The table below lists the net spin moment per atom and formation energy of 9 crystals of space group P-6m2 that contain tellurium, all calculated with PBE+D3(BJ) in VASP 6.6.1.

```
crystal	net moment per atom (μB)	formation energy (eV/atom)
ReMoTe4	0.09	-0.027
VBiTe4	0.14	-0.070
VInTe4	0.23	-0.073
VGaTe4	0.13	-0.075
VAlTe4	0.15	-0.154
VInTe2Se2	0.20	-0.201
NbVTe4	0.13	-0.354
LaVTe2Se2	0.33	-0.698
TiTeS	0.04	-0.887
```

At the top end of the net spin moment per atom range sits LaVTe2Se2 with 0.33 μB, and at the bottom end sits TiTeS with 0.04 μB. No clear pattern connects formation energy with net spin moment per atom across the table. With one element replaced by its heavier group neighbour at each step, the net spin moment per atom follows no single trend: VAlTe4 0.15 μB, VGaTe4 0.13 μB, VInTe4 0.23 μB.